Net spin moment per atom and density of states near the Fermi level across a set of sheets that contain vanadium

This section collects the net spin moment per atom and density of states near the Fermi level of 12 sheets that contain vanadium. Every value was obtained from LDA calculations carried out in GPAW. The crystal structures were not relaxed with the method used for the properties but, in a preceding step, with PBE+D3(BJ).

```
crystal                             form  net moment per atom (μB)  DOS within 0.2 eV of the Fermi level (states/eV per atom)
VSnSe4                          2 layers                      0.00                                                      0.487
TiVTe2Se2                   single layer                      0.18                                                      0.662
TiVTe4                          2 layers                      0.15                                                      0.662
VPtSe3S                         2 layers                      0.14                                                      0.500
VAsBr      turned 180°, As over a hollow                      0.15                                                      1.003
VSe2                            2 layers                      0.00                                                      0.768
VTe2                            3 layers                      0.00                                                      0.862
NbVSnS6                     single layer                      0.06                                                      0.544
HfVS4                           4 layers                      0.12                                                      0.591
ZrVTe2Se2                       2 layers                      0.18                                                      0.608
TaVSnS6                         2 layers                      0.09                                                      0.479
VS2            parallel, S over a hollow                      0.05                                                      0.936
```

Comparing the density of states near the Fermi level with the net spin moment per atom across the table reveals no clear trend. The density of states near the Fermi level is nearly identical for VSnSe4 and TaVSnS6, at 0.487 states/eV per atom and 0.479 states/eV per atom, but their net spin moment per atom differs markedly, being 0.00 μB and 0.09 μB respectively.